**Minimum direct gap and effective hole mass of crystals of space group R3m that contain sulfur: calculated values**

The following table covers 12 crystals of space group R3m that contain sulfur. The minimum direct gap and effective hole mass given there were calculated in VASP 6.6.1 with mBJ. For the structures themselves, I relied on an earlier relaxation with r2SCAN.

\begin{tabular}{lrr}
\hline
crystal & minimum direct gap (eV) & hole mass (mₑ) \\
\hline
InCdSbS & 0.61 & 0.18 \\
InCdAsS & 1.20 & 0.22 \\
Zn2HgS3 & 1.92 & 0.67 \\
Cd5Se4S & 1.95 & 0.46 \\
ZnCd4Se2S3 & 1.96 & 0.58 \\
Zn3HgSeS3 & 2.24 & 0.50 \\
Zn5Se2S3 & 2.96 & 0.56 \\
Zn3CdSeS3 & 2.99 & 0.58 \\
Zn4CdS5 & 3.09 & 0.81 \\
Mg4CdS5 & 3.64 & 0.82 \\
Zn3BeSeS3 & 3.73 & 0.59 \\
Zn2BeS3 & 4.29 & 0.67 \\
\hline
\end{tabular}

The minimum direct gap is largest for Zn2BeS3 and smallest for InCdSbS, at 4.29 eV and 0.61 eV. There is a general tendency for the minimum direct gap to be larger where the effective hole mass is larger. An exception can be seen in Zn2HgS3, whose effective hole mass (0.67 mₑ) is larger than that of Zn5Se2S3 (0.56 mₑ), while its minimum direct gap (1.92 eV) is smaller than that of Zn5Se2S3 (2.96 eV). ZnCd4Se2S3 and Zn3BeSeS3 have nearly the same effective hole mass (0.58 mₑ and 0.59 mₑ) but clearly different values of minimum direct gap (1.96 eV and 3.73 eV).